The table below lists the minimum direct gap, volume per atom and formation energy of 14 crystals that contain lead, calculated with PBE in GPAW 26.7.0. Unlike the other columns, the mean atomic mass is taken from the formula rather than from the calculations.

```json
[
  {"crystal": "HfAl2PbO6 (R32)", "minimum direct gap (eV)": 3.111, "volume per atom (Å³)": 10.8, "mean atomic mass (u)": 53.56, "formation energy (eV/atom)": -2.4735},
  {"crystal": "Ti2SnPbO6 (R-3)", "minimum direct gap (eV)": 2.079, "volume per atom (Å³)": 15.9, "mean atomic mass (u)": 51.76, "formation energy (eV/atom)": -2.1152},
  {"crystal": "Sr2SnPbO6 (C2/m)", "minimum direct gap (eV)": 0.967, "volume per atom (Å³)": 14.5, "mean atomic mass (u)": 59.71, "formation energy (eV/atom)": -1.9495},
  {"crystal": "ScPb2AsO6 (Imm2)", "minimum direct gap (eV)": 2.491, "volume per atom (Å³)": 12.7, "mean atomic mass (u)": 63.03, "formation energy (eV/atom)": -1.7235},
  {"crystal": "Cs2SnPbCl6 (P4/mmm)", "minimum direct gap (eV)": 1.415, "volume per atom (Å³)": 36.7, "mean atomic mass (u)": 80.44, "formation energy (eV/atom)": -1.5287},
  {"crystal": "Mg3Pb3Se4S2 (P4mm)", "minimum direct gap (eV)": 1.009, "volume per atom (Å³)": 25.1, "mean atomic mass (u)": 89.54, "formation energy (eV/atom)": -0.8296},
  {"crystal": "Zn5PbSe3S3 (P3m1)", "minimum direct gap (eV)": 1.293, "volume per atom (Å³)": 24.0, "mean atomic mass (u)": 72.27, "formation energy (eV/atom)": -0.6541},
  {"crystal": "Pb5Se4S (Immm)", "minimum direct gap (eV)": 0.396, "volume per atom (Å³)": 29.3, "mean atomic mass (u)": 138.39, "formation energy (eV/atom)": -0.5554},
  {"crystal": "Pb5TeS4 (C2/m)", "minimum direct gap (eV)": 0.545, "volume per atom (Å³)": 28.5, "mean atomic mass (u)": 129.18, "formation energy (eV/atom)": -0.4989},
  {"crystal": "Pb4Te3Se (P3m1)", "minimum direct gap (eV)": 1.005, "volume per atom (Å³)": 42.1, "mean atomic mass (u)": 161.32, "formation energy (eV/atom)": -0.3398},
  {"crystal": "K2Pb2SbP (P3m1)", "minimum direct gap (eV)": 0.310, "volume per atom (Å³)": 35.8, "mean atomic mass (u)": 107.55, "formation energy (eV/atom)": -0.2886},
  {"crystal": "ZnHg2Pb3Te6 (P3m1)", "minimum direct gap (eV)": 0.326, "volume per atom (Å³)": 40.3, "mean atomic mass (u)": 154.48, "formation energy (eV/atom)": -0.2320},
  {"crystal": "HgPbTeS (P3m1)", "minimum direct gap (eV)": 0.386, "volume per atom (Å³)": 35.8, "mean atomic mass (u)": 141.86, "formation energy (eV/atom)": -0.1794},
  {"crystal": "K4PbTeC (R3m)", "minimum direct gap (eV)": 1.157, "volume per atom (Å³)": 44.3, "mean atomic mass (u)": 71.89, "formation energy (eV/atom)": 0.0396}
]
```

Of all entries, K4PbTeC has the highest formation energy, at 0.0396 eV/atom, while HfAl2PbO6 has the lowest formation energy, at -2.4735 eV/atom. On the whole, formation energy increases along with volume per atom: where the volume per atom is larger, the formation energy is usually higher too. An exception is found for Cs2SnPbCl6 and Pb5TeS4: Cs2SnPbCl6 has the larger volume per atom of the two (36.7 Å³ against 28.5 Å³), yet its formation energy is lower (-1.5287 eV/atom against -0.4989 eV/atom). A further exception is found for Pb4Te3Se and HgPbTeS: Pb4Te3Se has the larger volume per atom of the two (42.1 Å³ against 35.8 Å³), yet its formation energy is lower (-0.3398 eV/atom against -0.1794 eV/atom). Of the crystals listed, 4 contain oxygen. Their mean formation energy is -2.0654 eV/atom, against -0.5067 eV/atom for the remainder.